Table of minimum direct gap, mean nearest-neighbour distance and electron affinity, calculated with PBE in VASP 6.6.1, covering 13 films that contain lithium.

```
crystal	crystal structure	film	minimum direct gap (eV)	mean nearest-neighbour distance (Å)	electron affinity (eV)
Li4In2Te3(111)	–	11 Å, In at the surface	1.91	2.9158	2.752
LiI(110)	rock salt	8.5 Å	3.80	2.7529	2.197
Li2ZnCdP2(11-20)	R3m	8.4 Å	1.10	2.4792	3.115
LiBeAs(100)	–	9 Å, Li at the surface	1.40	2.3758	3.148
LiCl(10-10)	–	14 Å, Cl at the surface	5.81	2.3332	1.699
LiTaO3(0001)	R-3	9.7 Å	4.48	1.9547	2.272
Li2TaNbO6(11-20)	R-3	5.2 Å	3.63	1.8833	3.022
LiAlO2(11-20)	R-3m	5.6 Å	3.50	1.8531	2.478
NaLiC2(100)	Imm2	6.1 Å	3.40	1.8138	1.666
LiSi2N3(110)	Cmc2_1	13.8 Å	3.85	1.7586	1.835
LiBC(11-20)	P6_3/mmc	5.5 Å	0.81	1.7080	3.373
LiO2(001)	Pnnm	5.3 Å	0.40	1.5480	4.262
LiNO2(010)	Imm2	12.9 Å	1.89	1.4845	5.155
```

Most crystals with a larger electron affinity have a smaller minimum direct gap, but the trend is not strict. Against the trend, LiTaO3(0001) has a minimum direct gap of 4.48 eV, larger than the 3.40 eV of NaLiC2(100), even though its electron affinity of 2.272 eV is larger than the 1.666 eV of NaLiC2(100).

A further case: electron affinity is 5.155 eV for LiNO2(010) and 3.115 eV for Li2ZnCdP2(11-20), so LiNO2(010) has the larger electron affinity. Even so, the minimum direct gap of LiNO2(010) (1.89 eV) is larger than that of Li2ZnCdP2(11-20) (1.10 eV). LiNO2(010) has the largest electron affinity, at 5.155 eV. NaLiC2(100) has the smallest, at 1.666 eV.